# Calculated band gaps for crystals that contain lutetium

Below, the table shows the band gaps of 10 crystals that contain lutetium, as we calculate them with PBEsol in FLEUR. The crystal structures come from an earlier relaxation with LDA. The mean atomic mass does not come from the calculations. It follows directly from the chemical formula.

| crystal | structure | mean atomic mass (u) | band gap (eV) |
|---|---|---|---|
| RbLuCd6 | C2/m | 116.86 | 0.0 |
| LuMg | CsCl type | 99.64 | 0.0 |
| LuMo6S8 | R-3 | 67.14 | 0.0 |
| LuYGaN3 | P3m1 | 62.60 | 0.7 |
| LuInN2 | P3m1 | 79.45 | 0.8 |
| LuNbO4 | P-4m2 | 55.31 | 1.3 |
| LuTaO4 | P-4m2 | 69.99 | 2.0 |
| LuGaIn2O6 | R3 | 57.03 | 2.2 |
| LuTaO4 | I-4m2 | 69.99 | 2.6 |
| Lu2O3 | P-3m1 | 79.59 | 4.1 |

With a mean atomic mass of 79.45 u for LuInN2 and 79.59 u for Lu2O3, the two crystals are almost equal in this respect, yet the band gap is 0.8 eV for LuInN2 and 4.1 eV for Lu2O3. The band gap does not follow the mean atomic mass in any clear way here. Averaged over the 5 crystals that contain oxygen, the band gap is 2.4 eV. For the remaining crystals, the mean is 0.3 eV.